Calculated values of shear modulus and minimum optical phonon frequency for 14 crystals of space group P2/m that contain nickel follow. Method: PET-OMat-S. Program: UPET 0.3.1.

```
crystal      shear modulus (GPa)  min. optical phonon at Γ (cm⁻¹)
NiAgSe2S2                   15.1                               42
FeNiPd2                     90.7                               74
MnFe2CoNi2                  62.2                               78
MnFe2Ni3                    67.0                              113
Co4NiCu2Ir                  83.7                               80
Li2HfNiS4                   30.6                              -81
Ti3NbAl6Ni2                 56.4                               80
AlCo3Ni4                    81.5                              141
FeNiPt2                     92.6                               69
Co3Ni4Pt                    94.9                              122
Al5Ni                       34.6                               93
Fe2NiPt                     82.8                               90
FeNi2Pt3                    99.6                               73
CoNiPt                      90.4                               70
```

No clear relation between the minimum optical phonon frequency and the shear modulus is seen in this table. Averaged over the 5 crystals that contain platinum, the shear modulus is 92.1 GPa. Averaged over the others, it is 58.0 GPa.

Phonon table: negative values mark imaginary frequencies. Any imaginary frequency indicates that the structure is not stable in this arrangement.